Crystals of space group C2/m: formation energy, volume per atom and density

I ran PBE calculations in SIESTA for 10 crystals of space group C2/m, and the table collects the resulting formation energy, volume per atom and density. Unlike the other values, the mean atomic mass comes straight from the chemical formula. PBE usually gives volumes slightly larger than measured, and so densities slightly too low.

<table>
<tr><th>crystal</th><th>mean atomic mass (u)</th><th>formation energy (eV/atom)</th><th>volume per atom (Å³)</th><th>density (g/cm³)</th></tr>
<tr><td>HfTi2NbO8</td><td>41.3</td><td>-3.066</td><td>11.6</td><td>5.920</td></tr>
<tr><td>Na3GaO3</td><td>26.7</td><td>-1.634</td><td>14.2</td><td>3.115</td></tr>
<tr><td>Y2Sc2GaN5</td><td>40.7</td><td>-1.608</td><td>12.7</td><td>5.316</td></tr>
<tr><td>Na6LiAuS4</td><td>39.2</td><td>-1.042</td><td>23.6</td><td>2.761</td></tr>
<tr><td>Cs2CuAuO2</td><td>93.1</td><td>-0.973</td><td>29.0</td><td>5.330</td></tr>
<tr><td>LiAg3Br4</td><td>81.3</td><td>-0.762</td><td>24.3</td><td>5.549</td></tr>
<tr><td>In3Cu5O4</td><td>60.5</td><td>-0.420</td><td>17.6</td><td>5.724</td></tr>
<tr><td>InAgO</td><td>79.6</td><td>-0.331</td><td>20.8</td><td>6.361</td></tr>
<tr><td>In3Sn2</td><td>116.4</td><td>0.035</td><td>28.3</td><td>6.819</td></tr>
<tr><td>In2Ni3Bi2</td><td>117.7</td><td>0.058</td><td>20.3</td><td>9.605</td></tr>
</table>

- The mean atomic mass and the density largely move in step: the higher the one, the higher the other, as a rule.
- Cs2CuAuO2 and HfTi2NbO8 break the pattern. With 93.1 u, Cs2CuAuO2 has the higher mean atomic mass (against 41.3 u for HfTi2NbO8), while its density of 5.330 g/cm³ is lower than the 5.920 g/cm³ of HfTi2NbO8.
- The lower density of Cs2CuAuO2 compared with HfTi2NbO8 comes down to volume alone. Its atoms are heavier, but they also take up more room, 29.0 Å³ per atom against 11.6 Å³. Dividing mean atomic mass by volume per atom gives the density, and the larger volume tips the balance.
- In3Sn2 and In2Ni3Bi2 have almost the same mean atomic mass, 116.4 u and 117.7 u, but clearly different densities: 6.819 g/cm³ and 9.605 g/cm³.